### Surface energy, mean nearest-neighbour distance and electron affinity across films that contain hafnium

I ran PBEsol calculations in the unnamed code for 13 films that contain hafnium. The table gives their surface energy, mean nearest-neighbour distance and electron affinity.

```
crystal            crystal structure    film  surface energy (J/m²)  mean nearest-neighbour distance (Å)  electron affinity (eV)
HfNiGe(110)             half-Heusler   8.2 Å                    2.4                                 2.43                     4.1
HfSiC2(11-20)                    R3m   9.8 Å                    1.5                                 1.93                     3.0
HfCu2Se3(110)                   C2/m  11.2 Å                    0.6                                 2.39                     4.6
Hf2CN4(10-11)                  P-3m1  14.2 Å                    1.0                                 1.71                     3.0
HfTiO4(001)                  P-42_1m  18.5 Å                    1.9                                 1.91                     2.7
ScHfTaO6(100)                 P4_2nm   9.6 Å                    1.2                                 1.95                     4.1
Hf2CoCuGe2(11-20)                R3m   8.2 Å                    2.3                                 2.44                     4.2
HfTiSe4(010)                      Pc  19.4 Å                    1.0                                 2.56                     5.4
ZrHf3O8(100)                    Cmmm  10.3 Å                    1.2                                 2.01                     4.4
ThHfSi2O8(100)                 I-4m2  10.3 Å                    0.8                                 1.73                     2.8
HfGeO4(101)                   I4_1/a  13.2 Å                    1.7                                 1.83                     2.8
Hf3As2S3(10-10)                P-62m   6.2 Å                    1.7                                 2.42                     3.6
Y2Hf2O7(010)                    C2/m   9.4 Å                    1.3                                 2.00                     2.2
```

Crystals with a larger electron affinity mostly have a larger mean nearest-neighbour distance as well. It is a tendency, not a strict rule. Compare Hf2CN4(10-11) with Y2Hf2O7(010). Hf2CN4(10-11) has the larger electron affinity of the two, 3.0 eV against 2.2 eV. Its mean nearest-neighbour distance is still smaller, 1.71 Å against 2.00 Å. For the 6 crystals that contain oxygen, I get a mean electron affinity of 3.2 eV. The remaining ones give 4.0 eV.